Strontium-doped crystals that contain oxygen compared by distance to the site's neighbours, change in volume per atom and substitution energy

We calculate the distance to the site's neighbours, change in volume per atom and substitution energy of 11 strontium-doped crystals that contain oxygen. We use PET-OMat-S and run the calculations in UPET. The table below shows the results.

\begin{tabular}{lrrrrr}
\hline
crystal & crystal structure & defect & mean distance to neighbours (Å) & change in volume (\%) & substitution energy (eV) \\
\hline
BaZrO3 & cubic perovskite & Sr-doped, cell of 40 atoms & 2.96 & -0.53 & 0.13 \\
Ba2ZrRuO6 & P4/mmm & Sr-doped, cell of 40 atoms & 2.89 & -0.63 & -0.01 \\
Ba2ZrTiO6 & Fm-3m & Sr-doped, cell of 40 atoms & 2.88 & -0.65 & -0.08 \\
Ba2TiNbO6 & P4/mmm & Sr-doped, cell of 30 atoms & 2.87 & -0.90 & -0.13 \\
BaCaTi2O6 & Amm2 & Sr-doped, cell of 40 atoms & 2.83 & -1.15 & -0.29 \\
BaCu2O2 & I4\_1/amd & Sr-doped, cell of 30 atoms & 2.66 & -2.05 & -0.18 \\
LaYO3 & R32 & Sr-doped, cell of 30 atoms & 2.56 & 2.06 & 3.58 \\
Ca2NbBiO6 & Amm2 & Sr-doped, cell of 40 atoms & 2.52 & 0.85 & 0.02 \\
YAlO3 & Imma & Sr-doped, cell of 40 atoms & 2.49 & 0.92 & 2.81 \\
InGaZnO4 & R3m & Sr-doped, cell of 28 atoms & 2.44 & 2.94 & -0.70 \\
IrO2 & P4\_2/mnm & Sr-doped, cell of 24 atoms & 2.30 & 5.86 & -2.16 \\
\hline
\end{tabular}

- Sr-doped IrO2 has the largest change in volume per atom in the table, at 5.86 %. Sr-doped BaCu2O2 has the smallest, at −2.05 %.
- Crystals with a larger change in volume per atom mostly have a smaller distance to the site's neighbours.
- Sr-doped BaCu2O2 has a change in volume per atom of −2.05 % and a distance to the site's neighbours of 2.66 Å. Sr-doped BaZrO3 has a larger change in volume per atom, −0.53 %. Its distance to the site's neighbours, 2.96 Å, is nonetheless larger. This pair goes against the trend.
- The mean change in volume per atom is −0.98 % for the 6 crystals that contain barium and 2.53 % for all others.

The defects have no charge, and their energies assume exchange of atoms with the pure elements.